### Crystals that contain magnesium compared by mean nearest-neighbour distance, minimum direct gap and effective electron mass

For 14 crystals that contain magnesium we calculated the mean nearest-neighbour distance, minimum direct gap and effective electron mass with r2SCAN, using VASP. The results are collected in the table below. Note for newcomers: the mean atomic mass column comes from the chemical formula, not from the calculations.

```
crystal,mean nearest-neighbour distance (Å),mean atomic mass (u),minimum direct gap (eV),electron mass (mₑ)
Mg6TeSO12 (R-3),1.854,24.9,3.87,0.5
Mg3Hf2O7 (Cmc2_1),2.014,45.2,5.31,0.5
Y2Mg3As4 (P-43m),2.731,61.2,2.02,0.4
Mg4Zn3O7 (R3m),2.108,29.0,3.04,0.4
MgS (rock salt),2.597,28.2,4.66,0.4
Mg3ZnS4 (R-3m),2.574,33.3,2.67,0.4
Mg2ZnO3 (P-6m2),2.007,27.0,2.98,0.3
Mg2SiGeN4 (Pc),1.838,25.7,4.29,0.3
MgZnSn2O6 (R3),2.022,42.3,2.60,0.3
MgZn7O8 (Cm),1.970,38.1,1.53,0.2
Mg2AsI (R3m),2.604,62.6,1.23,0.2
Mg3Zn3Se5S (Cm),2.452,58.0,2.30,0.2
Mg3Zn2CdTe6 (Pm),2.723,90.1,1.78,0.1
MgHg2PbTe4 (R3m),2.868,142.9,0.47,0.1
```

Sorting by mean atomic mass and by mean nearest-neighbour distance gives broadly similar orders, since crystals with a higher mean atomic mass tend to have a larger mean nearest-neighbour distance. Mg3Hf2O7 and MgS go against this tendency. The mean atomic mass of Mg3Hf2O7 (45.2 u) is higher than that of MgS (28.2 u), yet its mean nearest-neighbour distance (2.014 Å) is smaller than the mean nearest-neighbour distance of MgS (2.597 Å). Of the crystals listed, MgHg2PbTe4 has the largest mean nearest-neighbour distance (2.868 Å) and Mg2SiGeN4 has the smallest mean nearest-neighbour distance (1.838 Å).